Calculated density and shear modulus of crystals that contain cobalt

Here are 7 crystals that contain cobalt, each with its density and shear modulus as calculated using SevenNet-0 in SevenNet.

| crystal | density (g/cm³) | shear modulus (GPa) |
|---|---|---|
| YTiCoNi (Pmc2_1) | 6.277 | 20.12 |
| CoRh (P-3m1) | 10.546 | 65.72 |
| FeCo4 (C2/m) | 8.755 | 60.52 |
| CoSiGe (P4/nmm) | 6.336 | 20.94 |
| CoNiPd2 (P-6m2) | 10.129 | 48.33 |
| Fe2CoNiPt3Rh (Pmm2) | 14.251 | 60.94 |
| BaMnCoGe2 (Fdd2) | 6.316 | 15.44 |

The shear modulus and the density move together for most of these crystals, a higher shear modulus generally coming with a higher density. One pair that breaks the pattern is YTiCoNi and BaMnCoGe2. Although YTiCoNi has a higher shear modulus (20.12 GPa, compared with 15.44 GPa for BaMnCoGe2), its density is lower (6.277 g/cm³, compared with 6.316 g/cm³). Of all the crystals here, CoRh has the highest shear modulus, at 65.72 GPa, and BaMnCoGe2 the lowest shear modulus, at 15.44 GPa.